### Calculated change in volume per atom and distance to the site's neighbours for point defects in crystals that contain platinum

Below are the change in volume per atom and distance to the site's neighbours of 18 point defects in crystals that contain platinum. The calculations used PET-OMat-S as implemented in UPET.

| crystal | crystal structure | defect | change in volume (%) | mean distance to neighbours (Å) |
|---|---|---|---|---|
| PtN2 | Pa-3 | Al-doped, cell of 48 atoms | −0.6 | 2.054 |
| PdPtSi | half-Heusler | Al-doped, cell of 24 atoms | 0.5 | 2.526 |
| MnNi9Pt2 | Cmmm | Cu-doped, cell of 24 atoms | −1.6 | 2.532 |
| PtIrSi2 | P2_1/m | 25% Ga | 2.1 | 2.563 |
| Pt2SiGe | Pmma | 25% Ga | −0.7 | 2.588 |
| Pt3IrSi4 | Pm | Mn-doped, cell of 32 atoms | −0.9 | 2.596 |
| PdPt2IrSi4 | Pm | 6.25% Al | 0.3 | 2.628 |
| PtSi | Pnma | Re-doped, cell of 32 atoms | −0.4 | 2.663 |
| CoCuPt | P3m1 | 11.1% Ag | 1.5 | 2.711 |
| PdPt3Si4 | Pmc2_1 | 16.7% Ga | 1.7 | 2.743 |
| Pt | fcc | Co-doped, cell of 27 atoms | −0.8 | 2.758 |
| AlPtMo6 | Pm-3 | Ge-doped, cell of 32 atoms | 0.0 | 2.780 |
| Al5PtW2 | P4/mmm | Ge-doped, cell of 32 atoms | 0.2 | 2.821 |
| AlPt3 | I4/mcm | Cd-doped, cell of 32 atoms | 1.1 | 2.852 |
| PaPt3 | P6_3/mmc | Zr-doped, cell of 24 atoms | −1.6 | 2.920 |
| GaHg2PtPb2 | R-3m | Ag-doped, cell of 24 atoms | 2.1 | 3.033 |
| Zr2PtIr3Si4 | P-4m2 | Hf-doped, cell of 30 atoms | −0.2 | 3.126 |
| SrPt2 | cubic Laves | Zr-doped, cell of 24 atoms | −1.7 | 3.225 |

No clear trend links the distance to the site's neighbours to the change in volume per atom across these crystals. Similar distances to the site's neighbours do not guarantee similar changes in volume per atom: Al-doped PdPtSi has 2.526 Å and 0.5 %, Cu-doped MnNi9Pt2 has 2.532 Å and −1.6 %.